The surface energy and mean nearest-neighbour distance of 10 films that contain molybdenum were calculated with PET-OMAD-S in UPET, and the results are collected in the following table.

```
crystal	crystal structure	film	surface energy (J/m²)	mean nearest-neighbour distance (Å)
VMo3(010)	Cmmm	4.4 Å	2.853	2.554
TaMo4(110)	I4/m	14.9 Å	3.325	2.645
MoB2(10-10)	P6_3/mmc	5.0 Å	2.995	1.808
W5Mo2(100)	Fmmm	7.9 Å	4.103	2.574
Pt2Mo(001)	Immm	16.5 Å	2.412	2.696
TiMoSi2(010)	P2_1/m	9.9 Å	2.216	2.451
MoB4(110)	Immm	12.6 Å	2.276	1.849
ZrMoTe8(100)	P422	6.5 Å	0.202	2.823
HfMoN2(100)	Pnnm	10.1 Å	2.077	2.157
TiMoN2(11-20)	P6_3/mmc	4.3 Å	2.491	2.001
```

No clear connection between the surface energy and the mean nearest-neighbour distance can be read from these values. Of all the crystals in the table, W5Mo2(100) has the highest surface energy, 4.103 J/m², and ZrMoTe8(100) the lowest, 0.202 J/m².